Point defects in crystals that contain yttrium: density of states near the Fermi level and outward shift of the neighbours

The table lists the density of states near the Fermi level and outward shift of the neighbours of 12 point defects in crystals that contain yttrium, calculated with PBEsol in the unnamed code.

```
crystal     crystal structure                                             defect  DOS within 0.4 eV of the Fermi level (states/eV per atom)  mean outward shift of neighbours (Å)
YC6                  P6_3/mmc                        C vacancy, cell of 41 atoms                                                      0.216                                  0.05
Y2Sc3N5                  R-3m         Sc vacancy (site 2 of 2), cell of 39 atoms                                                      0.261                                  0.15
YBi                 rock salt                        Y vacancy, cell of 31 atoms                                                      0.295                                 −0.07
Y8SbAs3Te4               R-3m                Sb-on-As antisite, cell of 32 atoms                                                      0.368                                  0.12
Y2Al4FeGe2             I4/mmm                Ge-on-Al antisite, cell of 36 atoms                                                      0.375                                  0.00
YGa3Pt                  I-4m2  Pt-on-Ga antisite (5-fold site), cell of 25 atoms                                                      0.433                                  0.02
YRh                 CsCl type                        Y vacancy, cell of 31 atoms                                                      0.448                                  0.09
Y2CS                     R-3m                  C-on-S antisite, cell of 28 atoms                                                      0.482                                 −0.13
YSn3               Cu3Au type                 Y-on-Sn antisite, cell of 32 atoms                                                      0.544                                  0.02
YCu                 CsCl type                        Y vacancy, cell of 31 atoms                                                      0.720                                  0.18
Y8C3N                    R-3m  Y vacancy (next to 2 C and 1 N), cell of 23 atoms                                                      0.814                                  0.20
Y2InCu                 P4/mmm                       Cu vacancy, cell of 31 atoms                                                      0.884                                  0.03
```

No consistent pattern links the outward shift of the neighbours to the density of states near the Fermi level in these data. Of the crystals in the table, the Cu vacancy in Y2InCu has the highest density of states near the Fermi level at 0.884 states/eV per atom, and the C vacancy in YC6 has the lowest, at 0.216 states/eV per atom.